The table lists formation energy, density of states near the Fermi level and volume per atom for 11 crystals of space group P6_3/mmc that contain germanium, calculated with r2SCAN in VASP 6.6.1. Unlike the other values, the mean atomic mass is not computed. It is derived from the formula.

```
crystal,formation energy (eV/atom),DOS within 0.2 eV of the Fermi level (states/eV per atom),volume per atom (Å³),mean atomic mass (u)
YCdGe,-0.5201,0.460,22.2,91.3
ScGaGe,-0.4220,0.489,17.8,62.4
Pt2Ge,-0.2113,0.443,15.7,154.3
Mo3Ge,0.0293,0.579,15.3,90.1
Pd2Ge,-0.3750,0.482,15.0,95.2
Os3Ge,0.5327,1.074,14.2,160.8
NiSiGe,0.4817,0.751,13.9,53.1
NiIrGe,-0.1347,0.519,13.4,107.8
Cr2AlGe,0.3448,1.078,13.0,50.9
V2GeC,-0.5660,0.599,11.7,46.6
Ni2Ge,-0.2502,0.587,11.5,63.3
```

Volume per atom and density of states near the Fermi level tend to move in opposite directions: where volume per atom is larger, density of states near the Fermi level is mostly lower. One exception: Os3Ge, with volume per atom 14.2 Å³, has a density of states near the Fermi level of 1.074 states/eV per atom, while Ni2Ge, with volume per atom 11.5 Å³, has 0.587 states/eV per atom. So Os3Ge has the larger volume per atom but its density of states near the Fermi level is higher. YCdGe has the largest volume per atom in the table (22.2 Å³), Ni2Ge the smallest (11.5 Å³).